# Maximum atomic spin moments in a set of crystals that contain titanium

The table gives calculated maximum atomic spin moments for 8 crystals that contain titanium. The calculations were done in Quantum ESPRESSO 7.5 at the r2SCAN level. Before these calculations, the crystal structures had been relaxed with PBEsol. The mean atomic mass in the table is not a calculated result, since it follows directly from the formula.

| crystal | structure | mean atomic mass (u) | max. spin moment of an atom (μB) |
|---|---|---|---|
| Hf2TiNbO8 | Cmm2 | 52 | 0.4 |
| TiNbO4 | Pc | 34 | 0.4 |
| TiAl2Co3 | P-3m1 | 46 | 0.7 |
| HfTiTa2O8 | Cmm2 | 60 | 0.7 |
| TiVO4 | Cmmm | 27 | 0.9 |
| TiCo4W | F-43m | 78 | 1.7 |
| TiNbCrN3 | P-3m1 | 39 | 2.4 |
| Sr2TiMnO6 | P4/mmm | 37 | 2.5 |

Knowing the maximum atomic spin moment of a crystal in this table does not tell us much about its mean atomic mass. It is worth remembering that some of these crystals exist only on paper, and calculations of this kind do not show which ones can be made.